**Crystals that contain oxygen, calculated density and volume per atom**

The 18 crystals that contain oxygen in the table come with their density and volume per atom. These are PBE results from VASP. Mean atomic masses were not calculated. They were taken from the formulas. With PBE, calculated volumes are usually slightly above measured ones. The densities are correspondingly slightly low. Calculations like these do not show which crystals can be made. A few of the crystals listed exist only on paper.

```
crystal,density (g/cm³),mean atomic mass (u),volume per atom (Å³)
PbGeO3 (R3c),9.207,65.57,11.825
LaSn2PbO6 (R32),7.649,67.95,14.752
Hg3WPb3Sb2O14 (P321),7.216,81.51,18.757
Cd2SO (P4/mmm),6.508,68.22,17.406
HfSn3S4O4 (Cmmm),5.787,60.57,17.382
Ca2LiOsO6 (Fm-3m),5.364,37.33,11.557
LaTiAl2O6 (R32),5.353,33.67,10.446
V2SeI2O (P4mm),5.048,75.11,24.708
Zr3N2O3 (Cmc2_1),4.982,43.71,14.568
Li2VInO4 (P2/m),4.924,30.45,10.270
BaCaTi2O6 (P4mm),4.709,36.91,13.017
ScCrO3 (R3c),4.460,28.99,10.793
Mg2Al3GaO8 (C2/m),3.958,23.38,9.807
Mg2Zn2Cd2S5O (Cm),3.807,48.37,21.098
Cs2Na2Sb2O5 (Cm),3.710,57.76,25.851
Li6WSiO8 (Pm),3.635,23.85,10.893
VMoO5 (I4mm),3.225,32.41,16.688
LiO2 (Pnnm),2.420,12.98,8.908
```

The volume per atom ranges from 8.908 Å³ for LiO2 to 25.851 Å³ for Cs2Na2Sb2O5. Crystals with a larger volume per atom mostly have a higher mean atomic mass as well. Compare Mg2Zn2Cd2S5O (volume per atom 21.098 Å³, mean atomic mass 48.37 u) with LaSn2PbO6 (volume per atom 14.752 Å³, mean atomic mass 67.95 u). Here the crystal with the larger volume per atom has the lower mean atomic mass. Likewise, Cs2Na2Sb2O5 and Cd2SO do not follow the tendency. The volume per atom is larger for Cs2Na2Sb2O5 (25.851 Å³) than for Cd2SO (17.406 Å³). The mean atomic mass of Cs2Na2Sb2O5 is nonetheless lower (57.76 u vs. 68.22 u). Among the entries, 4 contain lithium. Their volume per atom averages 10.407 Å³, while the other crystals average 16.221 Å³.